Crystals that contain nickel: elastic constant C44 and elastic constant C12

The table holds elastic constant C44 and elastic constant C12 for 10 crystals that contain nickel. The values come from MACE-MPA-0 calculations run in MACE 0.3.16.

| crystal | structure | C44 (GPa) | C12 (GPa) |
|---|---|---|---|
| Co3NiRu4 | P4/mmm | 168.8 | 300.3 |
| CoNi2Sn | F-43m | 95.8 | 176.2 |
| Ni4Cu5Pt | P4/mmm | 120.4 | 161.7 |
| NiIr4Si10 | I4/m | 41.9 | 155.9 |
| InNi2Ag | F-43m | 46.6 | 123.5 |
| Al2CoNi3 | P4mm | 124.3 | 121.0 |
| CaNi3C | Pm-3m | 28.0 | 101.5 |
| Fe7Ni2 | P-31m | 31.3 | 95.0 |
| In2Ni3Sn | P6/mmm | 41.3 | 86.0 |
| CoNiTe4 | P-3m1 | 12.2 | 48.2 |

Of all entries, Co3NiRu4 has the highest elastic constant C12, at 300.3 GPa, and CoNiTe4 the lowest, at 48.2 GPa. Crystals with a higher elastic constant C12 mostly have a higher elastic constant C44 as well. Compare CoNi2Sn with Al2CoNi3: elastic constant C12 176.2 GPa against 121.0 GPa, elastic constant C44 95.8 GPa against 124.3 GPa. The elastic constant C12 of CoNi2Sn is higher, yet its elastic constant C44 is lower.